Here we collect 7 crystals that contain bismuth and list their mean nearest-neighbour distance, density and maximum zone-centre phonon frequency without LO shift. All values were calculated with PBEsol+D3(BJ), using SIESTA.

| crystal | structure | mean nearest-neighbour distance (Å) | density (g/cm³) | max. phonon at Γ, no LO shift (cm⁻¹) |
|---|---|---|---|---|
| Bi2SeO2 | I4/mmm | 2.50 | 9.74 | 464 |
| Bi3Sb | R3m | 3.04 | 9.65 | 133 |
| Bi2Te2S | R-3m | 2.99 | 7.96 | 199 |
| BiSbTe2Se | R3m | 3.01 | 7.42 | 176 |
| BiSbSe3 | R3m | 2.87 | 7.09 | 205 |
| BaBiS2F | P4/nmm | 2.62 | 6.04 | 370 |
| LiBiBr2Cl2 | Cmmm | 2.65 | 4.50 | 275 |

The order by mean nearest-neighbour distance and the order by maximum zone-centre phonon frequency without LO shift are exact mirror images.